## Crystals of space group P6_3/mmc that contain tin: volume per atom, formation energy and density

Here we look at 15 crystals of space group P6_3/mmc that contain tin. Their volume per atom, formation energy and density were calculated in VASP 6.6.1 with r2SCAN, and the table below shows the results. Only the mean atomic mass stands apart here, as it is obtained from the formula and not from the calculations.

| crystal | volume per atom (Å³) | mean atomic mass (u) | formation energy (eV/atom) | density (g/cm³) |
|---|---|---|---|---|
| CuAu2Sn3 | 21.5 | 135.60 | -0.108 | 10.49 |
| Ag2AuSn3 | 23.1 | 128.14 | -0.003 | 9.22 |
| Cu2AuSn3 | 20.0 | 113.37 | -0.057 | 9.41 |
| Ni2AuSn3 | 18.7 | 111.75 | -0.208 | 9.93 |
| Ag3Sn | 18.9 | 110.58 | 0.023 | 9.72 |
| CuAg2Sn3 | 21.6 | 105.90 | 0.066 | 8.14 |
| SrGaSn | 28.4 | 92.02 | -0.638 | 5.37 |
| Mg2PtSn | 19.4 | 90.60 | -0.605 | 7.74 |
| Ni2Sn | 13.6 | 78.70 | -0.113 | 9.59 |
| SrAlSn | 28.8 | 77.77 | -0.532 | 4.48 |
| Ni3Sn | 12.6 | 73.70 | -0.141 | 9.74 |
| Na2CdSn | 27.1 | 69.27 | -0.280 | 4.25 |
| V3Sn | 15.4 | 67.88 | -0.062 | 7.32 |
| Sn2SN2 | 15.0 | 59.50 | 0.129 | 6.59 |
| Li2MgSn | 21.9 | 39.22 | -0.360 | 2.97 |

There is a general tendency in the table for the mean atomic mass to increase as the density increases. Contrary to this tendency, Ni3Sn has a higher density than CuAg2Sn3 (9.74 g/cm³ against 8.14 g/cm³), while its mean atomic mass is lower (73.70 u against 105.90 u). The lower density of CuAg2Sn3 comes from how much room its atoms occupy, not from their mass: they are in fact heavier than those of Ni3Sn, but the volume per atom of 21.6 Å³ exceeds the 12.6 Å³ of Ni3Sn by enough to reverse the order. As for the density, the two ends of the range are marked by CuAu2Sn3 with 10.49 g/cm³ and by Li2MgSn with 2.97 g/cm³.